Density, band gap and mean nearest-neighbour distance of selected crystals of space group I-4m2

The table lists the density, band gap and mean nearest-neighbour distance of 7 crystals of space group I-4m2, calculated at the PBE level with ABINIT.

| crystal | density (g/cm³) | band gap (eV) | mean nearest-neighbour distance (Å) |
|---|---|---|---|
| CdHg4Te5 | 7.024 | 0.000 | 2.88 |
| GaIn2As3 | 5.243 | 0.000 | 2.60 |
| Zn2CdO3 | 5.886 | 0.216 | 2.04 |
| ZnCd2Te3 | 5.487 | 0.657 | 2.78 |
| Zn2CdSe3 | 5.204 | 0.808 | 2.52 |
| Al3Sb2P | 3.681 | 0.836 | 2.56 |
| Zn2CdS3 | 4.263 | 1.534 | 2.40 |

- Crystals with a larger band gap tend to have a lower density.
- A counterexample is given by Zn2CdO3 and GaIn2As3. With a band gap of 0.216 eV, Zn2CdO3 exceeds GaIn2As3 (0.000 eV) in this respect, but its density, 5.886 g/cm³, is higher than the 5.243 g/cm³ found for GaIn2As3.
- Along Zn2CdO3 0.216 eV, Zn2CdS3 1.534 eV, Zn2CdSe3 0.808 eV, the band gap changes direction as the varied element moves down the group.

As PBE commonly overestimates volumes by a small amount, the derived densities tend to fall slightly short of measurement.